The band gaps of crystals of space group I4_1/amd compared

For this exercise we take 10 crystals of space group I4_1/amd and tabulate their band gaps, values that were calculated with r2SCAN+rVV10 using VASP. We start from structures that had already been relaxed with r2SCAN. Note that the column for the mean atomic mass comes from the formula alone and not from the calculations.

| crystal | band gap (eV) | mean atomic mass (u) |
|---|---|---|
| LiAlO2 | 7.2 | 16.48 |
| LiGaO2 | 4.1 | 27.17 |
| TiAl2 | 0.0 | 33.94 |
| LiInO2 | 2.5 | 38.44 |
| LaVO4 | 3.4 | 42.31 |
| BiVO4 | 2.8 | 53.99 |
| YInN2 | 1.6 | 57.94 |
| LiSbSe2 | 0.0 | 71.66 |
| BaAg2O2 | 2.1 | 77.01 |
| Sn | 0.0 | 118.71 |

- There is a general tendency for the mean atomic mass to be lower in crystals whose band gap is larger, even if not every pair follows it.
- A case that runs against it is BiVO4, whose band gap of 2.8 eV exceeds the 0.0 eV of TiAl2, while its mean atomic mass of 53.99 u is higher than the value for TiAl2, 33.94 u.
- If we split the table, the 6 crystals that contain oxygen come to a mean band gap of 3.7 eV, and the remaining ones to 0.4 eV.